Results for crystals that contain tantalum: density, formation energy and volume per atom

This table gives calculated values, not measured ones: the density, formation energy and volume per atom of 11 crystals that contain tantalum, obtained with PBEsol in Quantum ESPRESSO 7.5. The formula alone fixes the mean atomic mass, so this column is not a calculated result.

| crystal | structure | density (g/cm³) | mean atomic mass (u) | formation energy (eV/atom) | volume per atom (Å³) |
|---|---|---|---|---|---|
| Ta2PdO6 | P-42_1m | 8.750 | 62.7 | −2.2085 | 11.899 |
| ZrTa4C5 | R-3m | 12.924 | 87.5 | −0.7518 | 11.243 |
| TaSbO5 | P1 | 6.575 | 54.7 | −2.0670 | 13.807 |
| Ta3SbO8F4 | Fmmm | 6.032 | 54.3 | −2.5508 | 14.944 |
| Ta3Mo5 | Pmmm | 13.227 | 127.8 | −0.1189 | 16.047 |
| Li2TaNbO6 | Pmm2 | 5.187 | 38.4 | −2.6336 | 12.285 |
| Ta3Nb3CN5 | P4mm | 11.825 | 75.3 | −1.0965 | 10.575 |
| TiTa2Nb2MoN6 | P-6 | 9.856 | 64.6 | −1.2965 | 10.889 |
| KTa2AgO6 | R32 | 8.106 | 60.5 | −2.3811 | 12.391 |
| K3TaNb2O9 | Cmmm | 5.489 | 41.9 | −2.6612 | 12.666 |
| KLiTaNbO6 | R3 | 5.589 | 41.6 | −2.6473 | 12.356 |

Of all entries, Ta3Mo5 reaches the highest formation energy (−0.1189 eV/atom), while K3TaNb2O9 shows the lowest (−2.6612 eV/atom). In general, the formation energy rises with the density, although not in every case. Ta2PdO6 departs from this tendency: its density is higher than that of TaSbO5 (8.750 g/cm³ against 6.575 g/cm³), yet its formation energy is lower (−2.2085 eV/atom against −2.0670 eV/atom).